Below, 17 point defects in crystals that contain platinum with their density of states near the Fermi level and change in volume per atom, each value calculated at the r2SCAN+D3(BJ) level in the unnamed plane-wave code.

| crystal | crystal structure | defect | DOS within 0.4 eV of the Fermi level (states/eV per atom) | change in volume (%) |
|---|---|---|---|---|
| Pt4Te7S | P3m1 | Br-doped, cell of 36 atoms | 0.368 | 0.2 |
| TiNb2PtS8 | P3m1 | Hf-doped, cell of 48 atoms | 0.339 | 0.7 |
| Pt5Te2Se8 | P3m1 | I-doped, cell of 60 atoms | 0.325 | 1.4 |
| PtTe2 | CdI2 type | Bi-doped, cell of 27 atoms | 0.318 | 0.3 |
| Al4CuPt | R-3m | Ge-doped, cell of 24 atoms | 0.317 | 0.0 |
| PtTeS | P-3m1 | Cl-doped, cell of 24 atoms | 0.307 | 2.2 |
| VPt3S8 | P-3m1 | Bi-doped, cell of 36 atoms | 0.300 | 3.8 |
| PtSe2 | CdI2 type | 16.7% Mg | 0.293 | -1.7 |
| PtTeSe | P3m1 | 11.1% P | 0.261 | -1.4 |
| Pt2TeSe2S | P3m1 | 25% Cl | 0.257 | 0.4 |
| TiPt2SnSe8 | P3m1 | Al-doped, cell of 48 atoms | 0.252 | -2.6 |
| HfPtTe2Se2 | P3m1 | Sb-doped, cell of 24 atoms | 0.250 | -2.3 |
| Zr3PtTe4S4 | Pm | Cl-doped, cell of 24 atoms | 0.217 | 0.2 |
| TaPt3Se4S4 | P3m1 | Te-doped, cell of 36 atoms | 0.212 | 1.5 |
| PdPt5Se12 | C2/m | As-doped, cell of 36 atoms | 0.178 | -1.6 |
| Pt3SnSe6S2 | P3m1 | As-doped, cell of 48 atoms | 0.149 | -1.1 |
| TiPt3Se7S | Pm | Te-doped, cell of 24 atoms | 0.148 | 1.0 |

I see no consistent connection between density of states near the Fermi level and change in volume per atom in these data. The density of states near the Fermi level of Pt2TeSe2S with 25% Cl (0.257 states/eV per atom) is close to that of Al-doped TiPt2SnSe8 (0.252 states/eV per atom). Their change in volume per atom values, 0.4 % and -2.6 %, are not.

Of all entries, Br-doped Pt4Te7S has the highest density of states near the Fermi level, at 0.368 states/eV per atom. Te-doped TiPt3Se7S has the lowest, at 0.148 states/eV per atom. For the 10 entries that contain selenium, the average density of states near the Fermi level comes to 0.232 states/eV per atom, and for the remainder to 0.309 states/eV per atom.